Table of band gap, refractive index at 589 nm and extinction coefficient at 193 nm for crystals of four elements

The values below are calculated, not measured. They give the band gap, refractive index at 589 nm and extinction coefficient at 193 nm of 6 crystals of four elements, from v2-sregTM runs in VASP. The structures used here come from an earlier relaxation with r2SCAN. Unlike the other columns, the mean atomic mass follows directly from the formula.

```
crystal    structure  band gap (eV)  refractive index at 589 nm  extinction coefficient at 193 nm  mean atomic mass (u)
Ba2TaBiO6        R-3            2.6                        2.50                             1.385                 76.06
Ba2TaAsO6      Fm-3m            2.4                        2.66                             1.488                 62.65
AlGaSbAs        Pmm2            0.4                        4.13                             2.453                 73.35
GaBSbAs         Pmm2            0.0                        4.31                             2.700                 69.30
Ba2TiTaO6      Fm-3m            0.0                        1.74                             0.941                 59.95
GaInSbAs        Pmm2            0.0                        3.92                             2.239                 95.31
```

Sorted by refractive index at 589 nm, the crystals stand in exactly the same order as sorted by extinction coefficient at 193 nm. There is no exception. Group the crystals that contain oxygen. There are 3 of them, with a mean refractive index at 589 nm of 2.30. The others average 4.12. GaBSbAs has the highest refractive index at 589 nm in the table, 4.31. Ba2TiTaO6 has the lowest, 1.74.